## Table of gap between filled and empty levels, defect formation energy and maximum shift of a host atom for point defects in crystals that contain sulfur

The 10 point defects in crystals that contain sulfur below are listed with their gap between filled and empty levels, defect formation energy and maximum shift of a host atom, computed by r2SCAN+D3(BJ) in VASP 6.6.1.

```
crystal     crystal structure                                             defect  gap between filled and empty levels (eV)  defect formation energy (eV)  max. shift of a host atom (Å)
Mo4Se3S5                   Cm  Se-on-Mo antisite (site 1 of 4), cell of 24 atoms                                      0.00                         6.222                          0.200
Mo2Se3S                 P-6m2  Se-on-Mo antisite (site 2 of 3), cell of 36 atoms                                      0.00                         5.505                          0.258
HfPtS4                   C2/m                       Pt vacancy, cell of 35 atoms                                      0.00                         4.803                          0.329
Mo4Te3SeS4               P3m1          S vacancy (site 1 of 4), cell of 35 atoms                                      0.00                         3.674                          0.151
SnS2                CdI2 type                  Sn interstitial, cell of 28 atoms                                      0.00                         3.478                          0.440
HfSnS4                  P-3m1                 S-on-Sn antisite, cell of 24 atoms                                      1.36                         3.381                          0.085
Mo2SeS3                 P-3m1                  Se interstitial, cell of 37 atoms                                      0.00                         2.162                          1.638
W2TeSe2S                 P3m1  Te-on-Se antisite (site 1 of 2), cell of 24 atoms                                      0.64                         0.884                          0.049
SnSeS                    P3m1   Se-on-S antisite (site 3 of 4), cell of 36 atoms                                      0.79                         0.168                          0.044
ZrSeS                    C2/m                 S-on-Se antisite, cell of 36 atoms                                      0.94                        −0.416                          0.033
```

- Extremes of defect formation energy: maximum 6.222 eV (the Se-on-Mo antisite in Mo4Se3S5), minimum −0.416 eV (the S-on-Se antisite in ZrSeS).
- The table shows a broad inverse relation between gap between filled and empty levels and defect formation energy: a larger gap between filled and empty levels usually accompanies a lower defect formation energy.
- Counter to this, the S-on-Sn antisite in HfSnS4 combines a larger gap between filled and empty levels than the Te-on-Se antisite in W2TeSe2S (1.36 eV against 0.64 eV) with a higher defect formation energy (3.381 eV against 0.884 eV).
- Averaged over the 4 crystals that contain molybdenum, the defect formation energy is 4.391 eV. The average over the others is 2.050 eV.

Defects: neutral. Reference for exchanged atoms: the pure elements.